**Calculated formation energy, maximum zone-centre phonon frequency without LO shift and mean nearest-neighbour distance for crystals that contain cobalt**

The formation energy, maximum zone-centre phonon frequency without LO shift and mean nearest-neighbour distance given below for 13 crystals that contain cobalt come from calculations with PET-OMat-S in UPET. Unlike the other columns, the mean atomic mass comes straight from the chemical formula and was not calculated.

```
crystal,structure,formation energy (eV/atom),"max. phonon at Γ, no LO shift (cm⁻¹)",mean atomic mass (u),mean nearest-neighbour distance (Å)
Mn4Co2SiSn,P-4m2,-0.17,326.88,61,2.48
Co2NiIr,Pmm2,0.02,259.41,92,2.53
TaNb3Co12,P4/mmm,-0.17,247.61,73,2.57
Li6CoSb2,P-62m,-0.18,377.80,38,2.77
CoCuGe2,Pmn2_1,-0.05,255.74,67,2.38
CoNi2Pt3,P4/mmm,-0.10,234.49,127,2.64
Co3RuSi8,Cmmm,-0.39,346.60,42,2.34
CoPd2Si6,I4/mmm,-0.30,363.95,49,2.41
FeCo6Ni7,P4/mmm,0.11,242.22,59,2.44
Fe2CoNi4Pd,Pmmm,-0.05,264.27,64,2.50
Co7Ru,Cmm2,0.07,275.26,64,2.47
TiCoRuMo,Pmmm,-0.12,286.12,76,2.64
MnFeCoNi,Pmmm,0.03,286.11,57,2.48
```

As a rule, though not in every case, the crystals with a higher mean atomic mass are those with a lower maximum zone-centre phonon frequency without LO shift. TiCoRuMo and FeCo6Ni7 go against this tendency: with a mean atomic mass of 76 u, TiCoRuMo exceeds FeCo6Ni7 (59 u) in this respect, yet its maximum zone-centre phonon frequency without LO shift, 286.12 cm⁻¹, is higher than that of FeCo6Ni7, 242.22 cm⁻¹.